We calculated the mean nearest-neighbour distance, lattice parameter c and density of 13 crystals of space group Cc that contain arsenic with GFN1-xTB, using tblite. The results are summarized in the table.

```
crystal	mean nearest-neighbour distance (Å)	c (Å)	density (g/cm³)
In3AsP2	2.588	7.3503	4.930
Ga3InAs4	2.480	7.8818	5.338
Ga3As2P	2.461	7.0134	4.598
Ga3AlAs4	2.456	7.7741	4.752
In5AsP3N	2.449	7.0855	5.102
Ga2InAsP2	2.445	7.0185	4.579
GaAlAs2	2.436	7.7107	4.490
Al2GaAs3	2.429	6.9124	4.301
AlGaInAs3	2.426	7.0655	5.135
GaAl3As4	2.425	6.8923	4.203
Al3AsP2	2.389	6.8040	2.814
Al2AsP	2.384	6.8062	3.095
Al3As2P	2.384	6.8091	3.371
```

- Crystals with a larger lattice parameter c tend to have a higher density as well.
- Compare Ga3AlAs4 with AlGaInAs3: the lattice parameter c is 7.7741 Å for Ga3AlAs4 and 7.0655 Å for AlGaInAs3, so Ga3AlAs4 has the larger lattice parameter c. Its density, however, is lower, 4.752 g/cm³ against 5.135 g/cm³.
- GaAlAs2 and Ga3As2P also run against the tendency: GaAlAs2 has the larger lattice parameter c (7.7107 Å against 7.0134 Å), yet its density is lower (4.490 g/cm³ against 4.598 g/cm³).
- Taking only the 5 crystals that contain indium, the density averages 5.017 g/cm³. The remaining crystals average 3.953 g/cm³.
- The highest density in the table belongs to Ga3InAs4, at 5.338 g/cm³, and the lowest to Al3AsP2, at 2.814 g/cm³.